# Computed values for crystals of space group P2_1/m that contain oxygen: band gap, mean nearest-neighbour distance and formation energy

Calculated with PBEsol in Quantum ESPRESSO 7.5, the band gap, mean nearest-neighbour distance and formation energy of 10 crystals of space group P2_1/m that contain oxygen are set out below.

```
crystal    band gap (eV)  mean nearest-neighbour distance (Å)  formation energy (eV/atom)
ZrNbO4              0.00                                 2.04                      -2.959
BaZrAl2O6           2.26                                 1.87                      -2.922
HfSnO4              2.72                                 2.04                      -2.613
SrSO3               4.32                                 1.75                      -2.293
WMoO6               0.15                                 1.82                      -2.080
PbSO3               3.26                                 1.75                      -1.376
CsKPbO3             1.40                                 2.34                      -1.303
RbClO3              5.47                                 1.79                      -0.847
KClO3               5.38                                 1.76                      -0.846
NaClO3              5.06                                 1.69                      -0.759
```

The largest mean nearest-neighbour distance in the table belongs to CsKPbO3, at 2.34 Å, and the smallest to NaClO3, at 1.69 Å. On the whole, a larger mean nearest-neighbour distance goes with a smaller band gap. Compare HfSnO4 with WMoO6: the mean nearest-neighbour distance is 2.04 Å for HfSnO4 and 1.82 Å for WMoO6, so larger for HfSnO4, whereas the band gap of HfSnO4, 2.72 eV, is larger than that of WMoO6, 0.15 eV.